We calculated the maximum zone-centre phonon frequency without LO shift, minimum optical phonon frequency, formation energy and band gap of 9 crystals that contain zirconium with r2SCAN+D3(BJ), using the unnamed plane-wave code. The table shows the results.

<table>
<tr><th>crystal</th><th>structure</th><th>max. phonon at Γ, no LO shift (cm⁻¹)</th><th>min. optical phonon at Γ (cm⁻¹)</th><th>formation energy (eV/atom)</th><th>band gap (eV)</th></tr>
<tr><td>Lu2Zr2O7</td><td>Fd-3m</td><td>794.1</td><td>26.8</td><td>-3.75</td><td>2.798</td></tr>
<tr><td>ZrO2</td><td>I4_1/amd</td><td>624.4</td><td>132.5</td><td>-3.71</td><td>4.505</td></tr>
<tr><td>SrZrTeO2</td><td>P4/mmm</td><td>331.4</td><td>-171.4</td><td>-2.45</td><td>2.019</td></tr>
<tr><td>ZrSeS</td><td>P2/m</td><td>318.9</td><td>68.2</td><td>-1.73</td><td>0.735</td></tr>
<tr><td>ZrTiS6</td><td>Pm</td><td>576.1</td><td>67.4</td><td>-1.37</td><td>0.877</td></tr>
<tr><td>ZrSnS4</td><td>P-3m1</td><td>359.9</td><td>27.7</td><td>-1.24</td><td>1.244</td></tr>
<tr><td>ZrSnS4</td><td>P2/m</td><td>337.5</td><td>45.1</td><td>-1.17</td><td>0.270</td></tr>
<tr><td>ZrSnSe4</td><td>P-3m1</td><td>262.8</td><td>22.5</td><td>-1.01</td><td>0.649</td></tr>
<tr><td>ZrPt3S8</td><td>P-3m1</td><td>350.3</td><td>-109.0</td><td>-0.78</td><td>1.002</td></tr>
</table>

ZrO2 has the largest band gap in the table, 4.505 eV, and ZrSnS4 (P2/m) has the smallest, 0.270 eV. Crystals with a higher formation energy mostly have a smaller band gap.

The tendency does not hold for ZrSnS4 (P-3m1) and ZrSeS. Although the formation energy of ZrSnS4 (P-3m1) is higher (-1.24 eV/atom against -1.73 eV/atom), its band gap is larger (1.244 eV against 0.735 eV). The formation energy is almost equal for Lu2Zr2O7 and ZrO2, at -3.75 eV/atom and -3.71 eV/atom, while the band gap differs clearly, at 2.798 eV and 4.505 eV.

A negative entry in this phonon table represents an imaginary frequency. Where one appears, the structure cannot be stable in the given form.